Crystals that contain nitrogen: calculated volume per atom, minimum direct gap and density

For 8 crystals that contain nitrogen, the following table gives the volume per atom, minimum direct gap and density. These values come from calculations with LDA, carried out in SIESTA. Unlike the other columns, the mean atomic mass is not computed from the calculations. It is fixed by the formula alone.

```
crystal  structure  volume per atom (Å³)  minimum direct gap (eV)  mean atomic mass (u)  density (g/cm³)
AlB2N3        Fmm2                   9.5                      3.3                  15.1             2.63
Si3N4         P31c                  10.3                      4.6                  20.0             3.22
GaB2N3        P3m1                   7.5                      2.4                  22.2             4.92
TiSiN2O         Cc                  13.8                      2.5                  24.0             2.89
ScAlN2       P-3m1                   9.5                      1.2                  25.0             4.36
Ge2SiN4     P2_1/m                  11.6                      3.0                  32.8             4.67
Sc2InN3     I4/mmm                  11.4                      0.4                  41.1             5.97
HfBrN         R-3m                  17.6                      2.3                  90.8             8.59
```

The two ends of the table in density are HfBrN, with 8.59 g/cm³, and AlB2N3, with 2.63 g/cm³, the former having the highest density and the latter the lowest density. The table suggests that the mean atomic mass follows the density in the same direction, so that a higher density generally goes along with a higher mean atomic mass. Compare GaB2N3 with ScAlN2: GaB2N3 has the higher density, 4.92 g/cm³ against 4.36 g/cm³, while its mean atomic mass of 22.2 u is lower than the 25.0 u of ScAlN2. Density is the mean atomic mass divided by the volume per atom, and this explains why ScAlN2 is less dense than GaB2N3 despite its heavier atoms. Those atoms take up more room, 9.5 Å³ as opposed to 7.5 Å³, and the larger volume outweighs the higher mass. A mean density of 3.59 g/cm³ is found for the 3 crystals that contain silicon, against 5.29 g/cm³ for all the rest.